# Films with (11-20) faces that contain phosphorus: mean nearest-neighbour distance, surface energy, minimum direct gap and electron affinity

Below are the mean nearest-neighbour distance, surface energy, minimum direct gap and electron affinity of 17 films with (11-20) faces that contain phosphorus. All values were calculated with r2SCAN using the unnamed plane-wave code.

| crystal | crystal structure | film | mean nearest-neighbour distance (Å) | surface energy (J/m²) | minimum direct gap (eV) | electron affinity (eV) |
|---|---|---|---|---|---|---|
| BaAgP(11-20) | P6_3/mmc | 4.4 Å | 2.698 | 0.74 | 0.995 | 2.18 |
| AlBPN(11-20) | P3m1 | 6.3 Å | 1.692 | 1.39 | 2.248 | 3.18 |
| CaCuP(11-20) | P6_3/mmc | 6.0 Å | 2.446 | 1.28 | 0.792 | 3.42 |
| Ga2In3As3P2(11-20) | R3m | 4.1 Å | 2.424 | 0.50 | 2.180 | 3.57 |
| AlGa4P5(11-20) | R3m | 3.9 Å | 2.279 | 0.73 | 2.458 | 3.67 |
| GaAlP2(11-20) | P3m1 | 3.8 Å | 2.284 | 0.73 | 2.529 | 3.71 |
| AlP(11-20) | wurtzite | 9.7 Å | 2.334 | 0.95 | 2.339 | 3.74 |
| AlGaIn2P4(11-20) | P3m1 | 10.1 Å | 2.407 | 0.67 | 1.952 | 3.77 |
| Al2SbP(11-20) | P3m1 | 18.4 Å | 2.434 | 0.52 | 1.139 | 3.82 |
| Al2GaIn2P5(11-20) | R3m | 8.0 Å | 2.374 | 0.81 | 1.929 | 4.00 |
| GaIn2P3(11-20) | P3m1 | 10.1 Å | 2.437 | 0.71 | 1.658 | 4.07 |
| Al4SbAsP2(11-20) | R3m | 8.1 Å | 2.389 | 0.75 | 1.501 | 4.17 |
| Cd2PCl(11-20) | R3m | 8.6 Å | 2.500 | 0.24 | 1.317 | 4.20 |
| BP(11-20) | wurtzite | 9.5 Å | 1.914 | 1.73 | 1.984 | 4.29 |
| In3AsP2(11-20) | P3m1 | 6.4 Å | 2.552 | 0.70 | 1.149 | 4.46 |
| In5AsP4(11-20) | R3m | 6.4 Å | 2.545 | 0.72 | 1.122 | 4.47 |
| CdGeAsP(11-20) | R3m | 10.2 Å | 2.412 | 0.27 | 0.267 | 4.75 |

On the whole, the minimum direct gap goes down as the mean nearest-neighbour distance goes up, although some crystals may not fit the trend. The trend does not hold for Cd2PCl(11-20) compared with CdGeAsP(11-20). With 2.500 Å against 2.412 Å, Cd2PCl(11-20) has the larger mean nearest-neighbour distance, but its minimum direct gap of 1.317 eV is larger than that of CdGeAsP(11-20), which is 0.267 eV. With a mean nearest-neighbour distance of 2.424 Å for Ga2In3As3P2(11-20) and 2.434 Å for Al2SbP(11-20), the two are close, yet the minimum direct gap is 2.180 eV for Ga2In3As3P2(11-20) and 1.139 eV for Al2SbP(11-20).